### The elastic constant C12, transverse speed of sound, shear modulus and longitudinal speed of sound of crystals that contain yttrium

We calculate the elastic constant C12, transverse speed of sound, shear modulus and longitudinal speed of sound of 18 crystals that contain yttrium with PET-OMat-S+D3(BJ) in UPET, and the following table reports the results.

```
crystal	C12 (GPa)	transverse speed of sound (km/s)	shear modulus (GPa)	longitudinal speed of sound (km/s)
YPS4 (I-4)	17.91	2.324	16.65	4.088
YInN2 (P-4m2)	68.92	2.341	31.20	5.248
Y2Sc2InN5 (R3m)	105.89	4.417	114.96	7.511
Y2ZnS4 (spinel)	56.23	2.690	27.62	5.318
Y2MgS4 (spinel)	55.99	2.709	23.91	5.472
YInN2 (I4_1/amd)	80.65	3.706	96.91	6.443
Cs2NaYCl6 (Fm-3m)	10.02	1.849	10.87	3.304
Y2Ni2SiTe (R3m)	60.70	2.913	54.84	5.179
Y4AlGaN6 (R3)	123.38	2.730	36.43	5.940
YScAlN3 (P3m1)	134.60	4.898	119.47	8.478
Y2GaN3 (R3)	126.75	2.730	38.82	5.824
YScN2 (R3m)	99.61	2.961	36.54	6.496
YScB2S6 (R-3)	65.02	3.120	28.00	6.234
YGaN2 (P-4m2)	58.50	2.513	33.49	5.759
YSc5N6 (P4/mmm)	89.68	5.696	151.27	9.192
YAlGa2N4 (I-4)	126.85	3.417	59.73	6.815
YScN2 (P-4m2)	81.54	2.959	36.62	6.507
YScGa2N4 (I-4)	116.54	2.939	43.26	6.307
```

A higher longitudinal speed of sound tends to go with a higher transverse speed of sound in this table. Compare YGaN2 with Y2Ni2SiTe. The longitudinal speed of sound of YGaN2 is higher (5.759 km/s against 5.179 km/s), while its transverse speed of sound is lower (2.513 km/s against 2.913 km/s). YSc5N6 shows the highest longitudinal speed of sound in the table (9.192 km/s), while Cs2NaYCl6 shows the lowest (3.304 km/s).